Results for crystals of space group Pmn2_1 that contain gold: lattice parameter c, volume per atom and lattice parameter b

We calculated the lattice parameter c, volume per atom and lattice parameter b of 6 crystals of space group Pmn2_1 that contain gold with PBEsol in SIESTA 5.4.2 and give the results in the table. The mean atomic mass is read off the formula, so it does not depend on the calculations.

| crystal | c (Å) | volume per atom (Å³) | mean atomic mass (u) | b (Å) |
|---|---|---|---|---|
| Ga4AgAu | 8.5654 | 17.82 | 97 | 7.01 |
| ZnGa4Au | 7.6813 | 17.34 | 90 | 6.57 |
| Ga4CdAu | 7.6758 | 19.24 | 98 | 7.52 |
| Au3PS4 | 6.5687 | 20.73 | 94 | 6.80 |
| Ga4CuAu | 7.7008 | 16.39 | 90 | 6.47 |
| AuRuGe2 | 6.3486 | 16.39 | 111 | 5.71 |

Sorting by volume per atom roughly sorts by lattice parameter b as well, in the same direction. Compare Au3PS4 and Ga4AgAu: the volume per atom is 20.73 Å³ for Au3PS4 and 17.82 Å³ for Ga4AgAu, while the lattice parameter b is 6.80 Å and 7.01 Å. So here the larger volume per atom goes with the smaller lattice parameter b.